# Table of change in volume per atom, distance to the site's neighbours and substitution energy for zinc-doped crystals that contain carbon

Here are 10 zinc-doped crystals that contain carbon. The change in volume per atom, distance to the site's neighbours and substitution energy in each row come from PBEsol calculations run in the unnamed code.

```json
[
  {"crystal": "CdCN2", "crystal structure": "R-3m", "defect": "Zn-doped, cell of 32 atoms", "change in volume (%)": -2.557, "mean distance to neighbours (Å)": 2.21, "substitution energy (eV)": -0.18},
  {"crystal": "GaMo2C", "crystal structure": "P6_3/mmc", "defect": "Zn-doped, cell of 32 atoms", "change in volume (%)": -0.273, "mean distance to neighbours (Å)": 2.89, "substitution energy (eV)": 0.41},
  {"crystal": "Ti3AlC", "crystal structure": "Pm-3m", "defect": "Zn-doped, cell of 40 atoms", "change in volume (%)": -0.180, "mean distance to neighbours (Å)": 2.92, "substitution energy (eV)": 0.44},
  {"crystal": "Ti6AlInC2", "crystal structure": "P4/mmm", "defect": "Zn-doped, cell of 40 atoms", "change in volume (%)": -0.183, "mean distance to neighbours (Å)": 2.90, "substitution energy (eV)": 0.46},
  {"crystal": "Nb2GaC", "crystal structure": "P6_3/mmc", "defect": "Zn-doped, cell of 32 atoms", "change in volume (%)": 0.050, "mean distance to neighbours (Å)": 2.97, "substitution energy (eV)": 0.67},
  {"crystal": "Ti5Al2C3", "crystal structure": "R-3m", "defect": "Zn-doped, cell of 40 atoms", "change in volume (%)": -0.068, "mean distance to neighbours (Å)": 2.96, "substitution energy (eV)": 0.72},
  {"crystal": "NaIn2TlC2", "crystal structure": "P-6m2", "defect": "Zn-doped, cell of 24 atoms", "change in volume (%)": -1.069, "mean distance to neighbours (Å)": 3.54, "substitution energy (eV)": 0.97},
  {"crystal": "AgBC4N4", "crystal structure": "P-43m", "defect": "Zn-doped, cell of 40 atoms", "change in volume (%)": 5.022, "mean distance to neighbours (Å)": 1.97, "substitution energy (eV)": 3.33},
  {"crystal": "TaC", "crystal structure": "rock salt", "defect": "Zn-doped, cell of 54 atoms", "change in volume (%)": -0.088, "mean distance to neighbours (Å)": 2.24, "substitution energy (eV)": 3.78},
  {"crystal": "SiC", "crystal structure": "P3m1", "defect": "Zn-doped, cell of 40 atoms", "change in volume (%)": 0.964, "mean distance to neighbours (Å)": 2.03, "substitution energy (eV)": 4.31}
]
```

The change in volume per atom ranges from −2.557 % for Zn-doped CdCN2 up to 5.022 % for Zn-doped AgBC4N4. Crystals with a larger change in volume per atom mostly have a higher substitution energy too. Compare Zn-doped Ti3AlC and Zn-doped NaIn2TlC2. The change in volume per atom of Zn-doped Ti3AlC is larger, −0.180 % against −1.069 %, but its substitution energy is lower: 0.44 eV against 0.97 eV.

These are neutral defects. Atoms removed or added are exchanged with the pure elements.